## Crystals of three elements: formation energy and volume per atom

Using UPET with PET-MAD-S 1.6, we computed the formation energy and volume per atom of 16 crystals of three elements. The table gives the values.

| crystal | structure | formation energy (eV/atom) | volume per atom (Å³) |
|---|---|---|---|
| KBrF4 | I4/mcm | -1.7986 | 17.5 |
| HfNbN2 | Cm | -1.5786 | 11.3 |
| Zr2SeC | R-3m | -1.3722 | 16.6 |
| Y2Al3N5 | Immm | -1.3455 | 11.1 |
| NaInTe2 | I4/mcm | -0.7631 | 31.4 |
| AlInSe3 | R32 | -0.7583 | 23.1 |
| Ta2VC3 | Immm | -0.6818 | 10.4 |
| GaPt2Sb | Pmn2_1 | -0.5298 | 18.0 |
| Ga5As2P3 | C2 | -0.4844 | 21.2 |
| CuAsS2 | Pnma | -0.2459 | 19.8 |
| In4Sb3P | Cm | -0.2411 | 32.4 |
| Si2Ge3Sn | C222_1 | 0.0435 | 23.6 |
| Si2GeSn2 | R3m | 0.1327 | 26.5 |
| B3Sb2P | I-4m2 | 0.1590 | 15.7 |
| Si3Ge2C | I-4m2 | 0.3516 | 17.6 |
| InBiN2 | P4/mmm | 0.5048 | 14.7 |

The volume per atom was largest for In4Sb3P (32.4 Å³) and smallest for Ta2VC3 (10.4 Å³). No clear trend linked the formation energy to the volume per atom in this set of crystals. The 3 crystals that contain nitrogen had a mean volume per atom of 12.4 Å³, the others one of 21.1 Å³.